### Computed outward shift of the neighbours, defect formation energy and maximum shift of a host atom: cobalt vacancies in crystals that contain silicon

Each row of the table below is one of 8 cobalt vacancies in crystals that contain silicon. The columns give the outward shift of the neighbours, defect formation energy and maximum shift of a host atom, which we calculated with SevenNet-0 in SevenNet.

```
crystal    crystal structure                                                                 defect  mean outward shift of neighbours (Å)  defect formation energy (eV)  max. shift of a host atom (Å)
HfCo2Si2              I4/mmm  Co vacancy, −1.5% biaxial strain in the (001) plane, cell of 24 atoms                                  −0.2                          1.00                          0.241
V2CoNiSi2              P-4m2                                           Co vacancy, cell of 23 atoms                                  −0.1                          0.93                          0.415
Co3NiSi8                Pmmm                             Co vacancy (site 2 of 2), cell of 23 atoms                                  −0.1                          1.91                          0.115
CoNiSi4               P4/mmm    Co vacancy, −1% biaxial strain in the (001) plane, cell of 23 atoms                                  −0.1                          2.31                          0.090
CoSi2               fluorite                                           Co vacancy, cell of 23 atoms                                   0.0                          0.48                          0.030
CoSi                   P2_13                                           Co vacancy, cell of 31 atoms                                   0.0                          1.27                          0.089
ZrTiCoSi2              I-4m2                                           Co vacancy, cell of 24 atoms                                   0.0                          1.66                          0.149
Co4Si3Ge                  R3             Co vacancy (next to 6 Co, 1 Ge and 6 Si), cell of 31 atoms                                   0.0                          1.13                          0.120
```

The defect formation energy was highest for the Co vacancy in CoNiSi4 at 2.31 eV and lowest for the Co vacancy in CoSi2 at 0.48 eV. We looked for a trend between the maximum shift of a host atom and the defect formation energy and did not find one in this table. Averaged over the 3 crystals that contain nickel, the defect formation energy was 1.72 eV. Averaged over the others, it was 1.11 eV. All defects were treated as neutral, and their energies were given for atoms exchanged with the pure elements.